# Films with (010) faces: surface energy, band gap, electron affinity and mean nearest-neighbour distance

Each of the 9 films with (010) faces below appears with its surface energy, band gap, electron affinity and mean nearest-neighbour distance, computed with r2SCAN in the unnamed plane-wave code.

```
crystal            crystal structure    film  surface energy (J/m²)  band gap (eV)  electron affinity (eV)  mean nearest-neighbour distance (Å)
SiO2(010)                     Pna2_1  14.2 Å                   2.16            4.5                    3.76                                 1.59
OsP2(010)                       Pnnm  14.7 Å                   2.02            0.7                    4.86                                 2.26
In5AsP3N(010)                   Imm2   6.1 Å                   0.77            0.3                    4.66                                 2.43
Mg2Cd3Te3Se2(010)                 Cm   6.7 Å                   0.38            2.3                    3.46                                 2.64
K4HfCS6(010)                    Imm2  17.0 Å                   0.25            1.9                    2.83                                 2.38
Sc2GeTe3Se(010)                 Imm2   5.8 Å                   0.23            0.7                    4.12                                 2.70
Ba3P4(010)                      Fdd2   4.6 Å                   0.52            1.2                    1.56                                 2.63
AlIn4Sb5(010)                     Cm   4.6 Å                   0.39            1.4                    3.68                                 2.73
Na2In3AgS6(010)                 C2/m  11.3 Å                   0.55            2.3                    3.24                                 2.54
```

In general, a larger mean nearest-neighbour distance goes with a lower surface energy in this table, though not in every case. This does not hold for Ba3P4(010) and K4HfCS6(010). The mean nearest-neighbour distance of Ba3P4(010) is larger (2.63 Å against 2.38 Å), while its surface energy is higher (0.52 J/m² against 0.25 J/m²). Of all entries, SiO2(010) has the highest surface energy (2.16 J/m²) and Sc2GeTe3Se(010) the lowest (0.23 J/m²).